Let us work through a set of 15 point defects in crystals that contain arsenic. Their distance to the site's neighbours, maximum atomic spin moment and change in volume per atom were calculated with GPAW at the PBEsol level and are listed below.

```
crystal    crystal structure                      defect  mean distance to neighbours (Å)  max. spin moment of an atom (μB)  change in volume (%)
Ca3VAs2C               P-6m2  Lu-doped, cell of 28 atoms                             2.42                               1.6                  4.36
Li7VAs4                 C2/c  Te-doped, cell of 24 atoms                             2.74                               1.0                  3.20
MnCuAs                P4/nmm  Mg-doped, cell of 24 atoms                             2.66                               3.2                  3.18
Cs2SiAs2                Ibam                    12.5% Sn                             2.63                               0.2                  3.16
VZn2BAs4                 I-4  Si-doped, cell of 32 atoms                             2.35                               0.3                  2.53
Na3AsSe3               P2_13   I-doped, cell of 28 atoms                             3.03                               0.2                  2.49
CaCo2As2              I4/mmm                      25% Cu                             2.38                               0.7                  1.96
V2Al3As3                 R32                    16.7% Mg                             2.93                               1.2                  1.58
CaFe2As2              I4/mmm                      25% Mn                             2.32                               1.4                  0.95
K4HgAsP                  R3m  Si-doped, cell of 28 atoms                             2.44                               0.2                  0.64
GaAlAs2                 P3m1  Ti-doped, cell of 36 atoms                             2.48                               0.6                  0.48
K3Ag3As2                R-3m  Ge-doped, cell of 32 atoms                             2.55                               0.1                  0.06
InAs             zinc blende                    6.25% Mn                             2.43                               3.5                 −1.65
CsFe2SiAs               I4mm  Ba-doped, cell of 25 atoms                             3.57                               1.4                 −2.41
BaMn2As2              I4/mmm  La-doped, cell of 25 atoms                             3.64                               3.2                 −2.90
```

The maximum atomic spin moment and the change in volume per atom do not seem to follow each other here in any clear way. If we sort by maximum atomic spin moment, InAs with 6.25% Mn comes out on top with 3.5 μB and Ge-doped K3Ag3As2 ends up last with 0.1 μB.